# On the minimum optical phonon frequency and volume per atom of crystals that contain oxygen

In this table you will find 12 crystals that contain oxygen. I computed their minimum optical phonon frequency and volume per atom with SevenNet-0, running SevenNet 0.13.0.

```
crystal,min. optical phonon at Γ (cm⁻¹),volume per atom (Å³)
ZrGeSn2O8 (Cmm2),109.64,12.037
Y2TaAs3O (Immm),22.97,21.691
Hf3WO8 (P-4m2),20.45,11.099
HfTiPb2O6 (Pmm2),-40.71,13.969
BaAl2SnO6 (Imm2),-109.06,11.482
KSrTiBiO6 (F-43m),-110.11,13.698
SnSiO4 (R-3m),-111.73,22.851
Si3SnO8 (P-4m2),-132.08,19.826
Ba2NbInO6 (P4/mmm),-201.90,15.007
Hf2GeO6 (Immm),-232.67,10.413
Lu2ScAlO6 (I4/m),-238.46,11.077
Nb2VSbO10 (Pm),-525.90,13.782
```

A plot of volume per atom against minimum optical phonon frequency for these crystals would show no clear trend. I find the largest volume per atom for SnSiO4, at 22.851 Å³, and the smallest for Hf2GeO6, at 10.413 Å³. The 3 crystals that contain hafnium have a mean volume per atom of 11.827 Å³, the others one of 15.717 Å³. A word on the signs in the table: a negative frequency is my shorthand for an imaginary one, and an imaginary frequency means the structure is not stable as it stands.